Calculated mean nearest-neighbour distance and Fermi velocity for crystals that contain lanthanum

What follows is a table of 13 crystals that contain lanthanum, each given with its mean nearest-neighbour distance and Fermi velocity. None of these figures was measured: they come from calculations with LDA, carried out in GPAW.

| crystal | mean nearest-neighbour distance (Å) | mean Fermi velocity (×10⁵ m/s) |
|---|---|---|
| LaTl3 (Cu3Au type) | 3.344 | 6.484 |
| LaBi (rock salt) | 3.251 | 5.201 |
| LaAg (CsCl type) | 3.212 | 4.871 |
| LaSb (rock salt) | 3.199 | 5.081 |
| LaTe (rock salt) | 3.170 | 6.515 |
| LaHg2 (P6/mmm) | 3.022 | 5.683 |
| LaPd3 (Cu3Au type) | 2.912 | 7.320 |
| LaGe2 (P6/mmm) | 2.765 | 5.388 |
| LaCu2 (P6/mmm) | 2.649 | 5.549 |
| LaH (NiAs type) | 2.573 | 3.400 |
| LaH2 (fluorite) | 2.406 | 5.121 |
| LaBC (I4mm) | 1.794 | 3.165 |
| LaC2 (I4/mmm) | 1.726 | 7.465 |

Within this set, mean nearest-neighbour distance and Fermi velocity vary without an evident link. The highest Fermi velocity in the table belongs to LaC2 (7.465 ×10⁵ m/s), the lowest to LaBC (3.165 ×10⁵ m/s).